Shear modulus and elastic constant C12 for a set of crystals that contain cobalt

PET-OMat-S+D3(BJ) calculations performed in UPET provide the shear modulus and elastic constant C12 of the 7 crystals that contain cobalt collected here.

```
crystal	structure	shear modulus (GPa)	C12 (GPa)
ZrTiCo2P2	P-4m2	105	118
VCoSi	half-Heusler	98	128
ZrTiCo2As2	P-4m2	93	100
TiCoAs	half-Heusler	91	117
ZrTiCo2Sb2	P-4m2	82	111
ZrTiCo2Bi2	P-4m2	68	106
TiCoBi	half-Heusler	66	77
```

With 105 GPa, ZrTiCo2P2 has the highest shear modulus of all entries, whereas the shear modulus of TiCoBi, 66 GPa, is the lowest. A higher elastic constant C12 is, for most entries, accompanied by a higher shear modulus. One exception concerns ZrTiCo2Sb2 and ZrTiCo2As2. The elastic constant C12 is higher for ZrTiCo2Sb2 (111 GPa) than for ZrTiCo2As2 (100 GPa), whereas the shear modulus is lower for ZrTiCo2Sb2 (82 GPa) than for ZrTiCo2As2 (93 GPa). In the series ZrTiCo2P2 105 GPa, ZrTiCo2As2 93 GPa, ZrTiCo2Sb2 82 GPa, ZrTiCo2Bi2 68 GPa, in which a single element is replaced by those below it in the same group, the shear modulus decreases at every step.